The unnamed code was used with r2SCAN+D3(BJ)-ATM to calculate the maximum gap near the Fermi level, distance to the site's neighbours and change in volume per atom of 12 boron-doped crystals. The table gives the results.

| crystal | crystal structure | defect | max. gap near the Fermi level (eV) | mean distance to neighbours (Å) | change in volume (%) |
|---|---|---|---|---|---|
| BeSnAsP | Cc | B-doped, cell of 32 atoms | 0.63 | 2.0638 | -1.4 |
| InGaZnO4 | R3m | B-doped, cell of 28 atoms | 1.41 | 1.7619 | -3.0 |
| Zn3Ga2Se6 | R3 | B-doped, cell of 33 atoms | 1.55 | 2.1255 | -2.2 |
| Al5Ga3AsP7 | R3m | B-doped, cell of 48 atoms | 1.65 | 2.0728 | -2.0 |
| GeC | P3m1 | B-doped, cell of 40 atoms | 1.81 | 2.0036 | 0.9 |
| MgCu2SiS4 | Pmn2_1 | B-doped, cell of 32 atoms | 2.47 | 1.9446 | -2.3 |
| ZnS | zinc blende | B-doped, cell of 54 atoms | 2.53 | 2.0035 | -1.2 |
| CdCN2 | R-3m | B-doped, cell of 64 atoms | 2.74 | 1.3345 | 0.0 |
| ZnGa2O4 | spinel | B-doped, cell of 56 atoms | 3.17 | 1.5714 | -1.2 |
| ZrSiO4 | I4_1/amd | B-doped, cell of 48 atoms | 4.73 | 1.4790 | -1.2 |
| MgSiO3 | Cmcm | B-doped, cell of 60 atoms | 5.24 | 1.9534 | 1.1 |
| SiO2 | P4_2/mnm | B-doped, cell of 24 atoms | 6.15 | 1.9166 | 1.4 |

Crystals with a larger maximum gap near the Fermi level mostly have a larger change in volume per atom as well. Check B-doped MgCu2SiS4 and B-doped BeSnAsP for yourself. B-doped MgCu2SiS4 has the larger maximum gap near the Fermi level (2.47 eV, against 0.63 eV for B-doped BeSnAsP), yet its change in volume per atom (-2.3 %) is smaller than that of B-doped BeSnAsP (-1.4 %). The maximum gap near the Fermi level ranges from 0.63 eV for B-doped BeSnAsP to 6.15 eV for B-doped SiO2.